Computed density and volume per atom for crystals of space group P4/nmm

For 9 crystals of space group P4/nmm, the density and volume per atom were calculated in VASP with PBEsol, and the table collects the results. Unlike the other columns, the mean atomic mass was fixed by the formula alone.

```
crystal   density (g/cm³)  mean atomic mass (u)  volume per atom (Å³)
ZnGeO2                4.8                  42.5                  14.6
AlCoGe                6.0                  52.8                  14.5
CrFe                  8.2                  53.9                  10.9
BaAl2                 3.7                  63.8                  28.5
LaFeAsO               7.1                  71.4                  16.7
TaAlN                 9.5                  74.0                  13.0
CsAgCl2               4.3                  77.9                  30.0
SrCu2Sb2              7.0                  91.6                  21.8
BaMg2Pb2              6.7                 120.1                  29.8
```

Crystals with a higher density mostly had a smaller volume per atom. A counterexample was LaFeAsO compared with AlCoGe. Its density of 7.1 g/cm³ exceeded the 6.0 g/cm³ of AlCoGe, but its volume per atom of 16.7 Å³ was larger than the 14.5 Å³ of AlCoGe. The higher density of LaFeAsO came from its heavier atoms: the mean atomic mass was 71.4 u, compared with 52.8 u for AlCoGe. This outweighed its larger volume per atom. The volume per atom ranged from 10.9 Å³ for CrFe to 30.0 Å³ for CsAgCl2.